The table below lists the effective hole mass and effective electron mass of 12 sheets that contain sulfur, which I calculated with r2SCAN+rVV10 in VASP 6.6.1. The geometries come from an earlier relaxation with PBE+D3(BJ).

| crystal | form | hole mass (mₑ) | electron mass (mₑ) |
|---|---|---|---|
| Sn2SeS3 | 3 layers | 0.5 | 0.37 |
| PtSnSe3S | 4 layers | 0.6 | 0.87 |
| MoS2 | 3 layers | 0.7 | 0.64 |
| MoSeS | single layer | 0.6 | 0.53 |
| Hf2SeS3 | single layer | 0.2 | 0.41 |
| Ga2InSe2S | 2 layers | 4.1 | 0.18 |
| Hf2SnS6 | 2 layers | 0.5 | 0.45 |
| WS2 | single layer | 0.4 | 0.31 |
| WSeS | 3 layers | 1.0 | 0.59 |
| GaS | 3 layers | 4.2 | 0.52 |
| Sb2TeSeS | single layer | 0.3 | 0.15 |
| GaInS2 | 2 layers | 3.5 | 0.22 |

Within this table, the effective electron mass does not follow the effective hole mass in either direction. Taking only the 3 crystals that contain gallium, I get a mean effective hole mass of 3.9 mₑ, compared with 0.5 mₑ for all other entries.